## Computed band gap and formation energy of crystals that contain gallium

PBE calculations in Quantum ESPRESSO gave the band gap and formation energy listed here for 13 crystals that contain gallium. The mean atomic mass was not calculated but followed from the formula.

| crystal | structure | mean atomic mass (u) | band gap (eV) | formation energy (eV/atom) |
|---|---|---|---|---|
| GaIn3Se2S4 | P1 | 70.04 | 0.00 | -0.48 |
| Ga4BiAs3 | P-4m2 | 89.08 | 0.00 | -0.22 |
| AlGaSbN | Pc | 58.12 | 0.00 | -0.26 |
| GaFe3 | Cu3Au type | 59.31 | 0.00 | -0.13 |
| AlGa3Sb4 | P3m1 | 90.40 | 0.00 | -0.15 |
| GaMo4P2C | P-3m1 | 65.94 | 0.00 | -0.26 |
| Al2Ga3AsN4 | R3m | 39.41 | 0.00 | -0.57 |
| BaSrAlGa7 | Cm | 74.00 | 0.00 | -0.41 |
| GaSn2N | P6_3/mmc | 80.29 | 0.00 | 0.34 |
| AlGa2InCu2O8 | Pm | 38.31 | 0.00 | -1.49 |
| Ga3P2N | Cc | 47.52 | 0.91 | -0.33 |
| Al6GaSbAs6 | Imm2 | 57.35 | 0.96 | -0.41 |
| Sc2Ga2SiO8 | C2/m | 29.65 | 3.04 | -2.63 |

A tendency showed between formation energy and mean atomic mass: the two mostly rose together. The comparison of AlGaSbN with GaIn3Se2S4 ran the other way. With -0.26 eV/atom against -0.48 eV/atom, AlGaSbN had the higher formation energy, yet its mean atomic mass of 58.12 u was lower than the 70.04 u of GaIn3Se2S4. At the top of the range in formation energy stood GaSn2N with 0.34 eV/atom, and at the bottom Sc2Ga2SiO8 with -2.63 eV/atom.